Computed density and volume per atom for crystals of space group P4/nmm

The following table gives calculated density and volume per atom for 14 crystals of space group P4/nmm. The calculations used CHGNet 0.3.0 and were carried out in the chgnet package. Note for newcomers: the mean atomic mass column comes from the chemical formula, not from the calculations.

| crystal | density (g/cm³) | volume per atom (Å³) | mean atomic mass (u) |
|---|---|---|---|
| NaMnSb | 4.561 | 24.24 | 67 |
| KLaTiO4 | 4.720 | 14.57 | 41 |
| BaMnGe | 4.801 | 30.54 | 88 |
| LaFePO | 6.001 | 16.72 | 60 |
| CeAsS | 6.254 | 21.87 | 82 |
| LaCoSi | 6.261 | 19.97 | 75 |
| WO3 | 6.651 | 14.47 | 58 |
| EuZn2Ge2 | 7.088 | 20.05 | 86 |
| Pb2SeS | 7.586 | 28.75 | 131 |
| TiPbN2 | 7.965 | 14.75 | 71 |
| ZrPbN2 | 7.980 | 16.98 | 82 |
| HfPbN2 | 10.213 | 16.82 | 103 |
| AgPd | 10.724 | 16.59 | 107 |
| NbW | 13.380 | 17.17 | 138 |

The table shows a positive tendency between mean atomic mass and density. A higher mean atomic mass mostly comes with a higher density. A counterexample: BaMnGe (mean atomic mass 88 u, density 4.801 g/cm³) and TiPbN2 (mean atomic mass 71 u, density 7.965 g/cm³). The mean atomic mass of BaMnGe is higher, yet its density is lower. BaMnGe is the less dense of the two even though its atoms are heavier. The reason is that they take up more room: the volume per atom is 30.54 Å³ for BaMnGe against 14.75 Å³ for TiPbN2. Density is mean atomic mass divided by volume per atom, so the extra volume more than cancels the extra mass. The highest density in the table belongs to NbW, and the lowest density belongs to NaMnSb.